This table collects the maximum atomic spin moment, maximum gap near the Fermi level, outward shift of the neighbours and maximum shift of a host atom of 10 oxygen vacancies. Each value was calculated in the unnamed code with PBEsol.

| crystal | crystal structure | defect | max. spin moment of an atom (μB) | max. gap near the Fermi level (eV) | mean outward shift of neighbours (Å) | max. shift of a host atom (Å) |
|---|---|---|---|---|---|---|
| ZnNi3O4 | R-3m | O vacancy (next to 4 Ni and 2 Zn), cell of 31 atoms | 1.3 | 0.54 | -0.131 | 0.2 |
| TiNiO3 | R-3 | O vacancy, cell of 39 atoms | 1.4 | 0.55 | 0.060 | 0.3 |
| Fe2TeSO8F2 | C2 | O vacancy (site 3 of 4), cell of 27 atoms | 3.7 | 0.59 | -0.021 | 0.3 |
| MnCr2O4 | spinel | O vacancy (site 1 of 2), cell of 27 atoms | 3.8 | 0.66 | -0.074 | 0.2 |
| Mg6NiO8 | Fm-3m | O vacancy (6-fold site), cell of 59 atoms | 0.4 | 1.14 | 0.146 | 0.1 |
| Sr2CrClO4 | Pbcm | O vacancy (site 2 of 2), cell of 31 atoms | 1.6 | 1.25 | 0.148 | 0.2 |
| ScV2AgO7 | C2 | O vacancy (site 3 of 4), cell of 32 atoms | 0.6 | 1.48 | 0.966 | 1.0 |
| MoPbO4 | I4_1/a | O vacancy, cell of 23 atoms | 0.6 | 1.72 | 0.200 | 0.8 |
| Li2CrO4 | Cmcm | O vacancy (2-fold site), cell of 27 atoms | 0.9 | 1.94 | 1.319 | 1.3 |
| Ba4Zr3SnO12 | P4/mmm | O vacancy (site 2 of 5), cell of 39 atoms | 0.0 | 2.35 | 0.027 | 0.2 |

The largest maximum gap near the Fermi level in the table belongs to the O vacancy in Ba4Zr3SnO12 (2.35 eV), the smallest to the O vacancy in ZnNi3O4 (0.54 eV). A crystal with a larger maximum gap near the Fermi level usually also has a larger outward shift of the neighbours, with some exceptions. The trend does not hold for the O vacancy in Ba4Zr3SnO12 and the O vacancy in Sr2CrClO4. Although the maximum gap near the Fermi level of the O vacancy in Ba4Zr3SnO12 is larger, at 2.35 eV compared with 1.25 eV, its outward shift of the neighbours is smaller: 0.027 Å against 0.148 Å. A further exception is the O vacancy in MnCr2O4 against the O vacancy in TiNiO3: its maximum gap near the Fermi level is larger (0.66 eV against 0.55 eV), yet its outward shift of the neighbours is smaller (-0.074 Å against 0.060 Å). Of the crystals in the table, 3 contain nickel. Their mean maximum gap near the Fermi level is 0.74 eV, against 1.43 eV for the others.